# Computed maximum shift of a host atom and outward shift of the neighbours for point defects in crystals that contain tellurium

The 14 point defects in crystals that contain tellurium in the table below were treated with LDA in CP2K, and their calculated maximum shift of a host atom and outward shift of the neighbours are listed.

| crystal | crystal structure | defect | max. shift of a host atom (Å) | mean outward shift of neighbours (Å) |
|---|---|---|---|---|
| TiMoTe4 | P-6m2 | Mo-on-Ti antisite, +1.5% biaxial strain in the (0001) plane, cell of 24 atoms | 0.02 | -0.017 |
| In4TeSe2S | P3m1 | Te-on-Se antisite (site 1 of 2), cell of 32 atoms | 0.07 | 0.066 |
| Ga2Tl2Te3Se | Fmm2 | Se vacancy, cell of 31 atoms | 0.33 | -0.214 |
| Pb5Te4Se | I4/mmm | Pb-on-Te antisite (site 1 of 2), cell of 30 atoms | 0.21 | -0.017 |
| SnPbTe2 | R-3m | Te-on-Pb antisite, cell of 28 atoms | 0.11 | -0.028 |
| Bi3TeSe2 | P3m1 | Se vacancy (site 3 of 4), cell of 35 atoms | 0.18 | -0.102 |
| BiSbTe2Se | Cm | Sb vacancy (next to 4 Se and 2 Te), cell of 29 atoms | 0.88 | 0.185 |
| BiSb3Te3Se3 | Cm | Sb vacancy (next to 4 Se and 2 Te), cell of 29 atoms | 0.44 | 0.088 |
| Ge4SnTe4Se | R3m | Se-on-Ge antisite (site 3 of 4), cell of 30 atoms | 0.20 | 0.131 |
| Ge2As2Te5 | P-3m1 | Ge vacancy, cell of 35 atoms | 0.32 | -0.015 |
| GeBi2Sb2Te7 | P-3m1 | Te-on-Sb antisite, cell of 36 atoms | 0.05 | 0.031 |
| CdTe | wurtzite | Te vacancy, cell of 35 atoms | 1.44 | -0.435 |
| Pb6Te2Se3S | P3m1 | S vacancy, cell of 47 atoms | 0.20 | -0.045 |
| ZnHgTeSe | R3m | Te-on-Zn antisite, cell of 28 atoms | 0.70 | 0.233 |

No clear relationship between the outward shift of the neighbours and the maximum shift of a host atom is apparent in this table. The largest maximum shift of a host atom in the table is that of the Te vacancy in CdTe (1.44 Å), and the smallest is that of the Mo-on-Ti antisite in TiMoTe4 (0.02 Å).